A table of mean nearest-neighbour distance, band gap and lattice parameter c for crystals of space group Cmmm

What the table holds is the mean nearest-neighbour distance, band gap and lattice parameter c of 7 crystals of space group Cmmm, and every value comes from an rVV10 calculation run in VASP 6.6.1.

```json
[
  {"crystal": "TiMo", "mean nearest-neighbour distance (Å)": 2.6949, "band gap (eV)": 0.00, "c (Å)": 4.34},
  {"crystal": "TaMo", "mean nearest-neighbour distance (Å)": 2.7855, "band gap (eV)": 0.00, "c (Å)": 4.52},
  {"crystal": "WMo", "mean nearest-neighbour distance (Å)": 2.7654, "band gap (eV)": 0.00, "c (Å)": 4.52},
  {"crystal": "Y2PF3", "mean nearest-neighbour distance (Å)": 2.2792, "band gap (eV)": 0.79, "c (Å)": 4.19},
  {"crystal": "TiSi3O8", "mean nearest-neighbour distance (Å)": 1.8133, "band gap (eV)": 1.66, "c (Å)": 5.59},
  {"crystal": "Si3SnO8", "mean nearest-neighbour distance (Å)": 1.8299, "band gap (eV)": 2.80, "c (Å)": 5.75},
  {"crystal": "Si3GeO8", "mean nearest-neighbour distance (Å)": 1.8012, "band gap (eV)": 3.23, "c (Å)": 5.54}
]
```

Of all the crystals here, TaMo gives the largest mean nearest-neighbour distance, 2.7855 Å, and Si3GeO8 the smallest mean nearest-neighbour distance, 1.8012 Å. There's a trend here: go to a larger band gap and the mean nearest-neighbour distance tends to be smaller. Not every pair fits. With 2.80 eV, Si3SnO8 has a larger band gap than TiSi3O8 (1.66 eV), and still its mean nearest-neighbour distance of 1.8299 Å is larger than that of TiSi3O8, 1.8133 Å.